Each of the 10 tin-doped crystals in the table has its change in volume per atom, maximum gap near the Fermi level and distance to the site's neighbours listed, as calculated with PBEsol in VASP.

```
crystal     crystal structure                                                               defect  change in volume (%)  max. gap near the Fermi level (eV)  mean distance to neighbours (Å)
ScGaN2                   P3m1                                           Sn-doped, cell of 36 atoms                  2.17                                1.73                            2.146
AlBiO3                    R3c                                           Sn-doped, cell of 40 atoms                 −0.41                                1.27                            2.311
ScGaIn2N4                P3m1                                           Sn-doped, cell of 32 atoms                  2.26                                0.32                            2.137
PbAs2O6                 P-31m                                           Sn-doped, cell of 27 atoms                  0.05                                1.98                            2.064
TaVO5                  P4/nmm                                           Sn-doped, cell of 28 atoms                  1.95                                2.07                            1.928
BP                       Imm2  Sn-doped, −1.2% biaxial strain in the (110) plane, cell of 32 atoms                  1.28                                0.48                            2.166
InF3                     R-3c                                           Sn-doped, cell of 32 atoms                  1.86                                3.52                            2.074
GaInO3                    R32                                           Sn-doped, cell of 40 atoms                  0.92                                1.38                            2.112
Al3GaAs2P2                 Pm                                           Sn-doped, cell of 32 atoms                  1.46                                0.93                            2.581
LaYNb2O8                   C2                                           Sn-doped, cell of 24 atoms                  0.93                                3.47                            2.001
```

Crystals with a larger maximum gap near the Fermi level mostly have a smaller distance to the site's neighbours. An exception appears with Sn-doped AlBiO3 (maximum gap near the Fermi level 1.27 eV, distance to the site's neighbours 2.311 Å) and Sn-doped ScGaIn2N4 (maximum gap near the Fermi level 0.32 eV, distance to the site's neighbours 2.137 Å): the crystal with the larger maximum gap near the Fermi level, Sn-doped AlBiO3, has the larger distance to the site's neighbours.

Another case that does not fit is Sn-doped InF3 compared with Sn-doped TaVO5. With 3.52 eV, Sn-doped InF3 has a larger maximum gap near the Fermi level than Sn-doped TaVO5 with 2.07 eV, and still the distance to the site's neighbours of Sn-doped InF3 (2.074 Å) is larger than that of Sn-doped TaVO5 (1.928 Å). The largest maximum gap near the Fermi level in the table belongs to Sn-doped InF3, at 3.52 eV. At the other end is Sn-doped ScGaIn2N4, with 0.32 eV.